# Crystals of space group P-43m: calculated volume per atom, Grüneisen parameter and density

The volume per atom, Grüneisen parameter and density of 10 crystals of space group P-43m are listed below. They were computed with VASP 6.6.1, using PBEsol. The mean atomic mass is not a result of the calculations. It follows from the formula.

\begin{tabular}{lrrrr}
\hline
crystal & volume per atom (Å³) & mean atomic mass (u) & Grüneisen parameter at 300 K & density (g/cm³) \\
\hline
Mg4Cu4Sn3Sb & 19.4 & 69 & 1.7 & 5.92 \\
Zn4Te3S & 25.6 & 85 & 0.9 & 5.49 \\
SiSn3C4 & 14.3 & 54 & 0.8 & 6.26 \\
NbCu3Te4 & 25.2 & 99 & 0.8 & 6.55 \\
B4SbP3 & 13.0 & 32 & 0.8 & 4.13 \\
Ga4SbP3 & 22.1 & 62 & 0.7 & 4.65 \\
BeCd3Te4 & 30.8 & 107 & 0.7 & 5.78 \\
In4SbP3 & 27.6 & 84 & 0.6 & 5.07 \\
Al3InP4 & 21.6 & 40 & 0.5 & 3.08 \\
Al4SbP3 & 22.4 & 40 & 0.5 & 2.98 \\
\hline
\end{tabular}

Consider B4SbP3 0.8, Al4SbP3 0.5, Ga4SbP3 0.7, In4SbP3 0.6. Only one element changes, going down its group. The Grüneisen parameter shows no steady trend. The density and the Grüneisen parameter tend to rise together. Where the density is higher, the Grüneisen parameter is mostly larger too. BeCd3Te4 and B4SbP3 go against this tendency. The density of BeCd3Te4 is higher, 5.78 g/cm³ against 4.13 g/cm³. Yet its Grüneisen parameter is smaller, 0.7 against 0.8. Among the crystals, 5 contain phosphorus. Their mean Grüneisen parameter is 0.6, against 1.0 for the rest.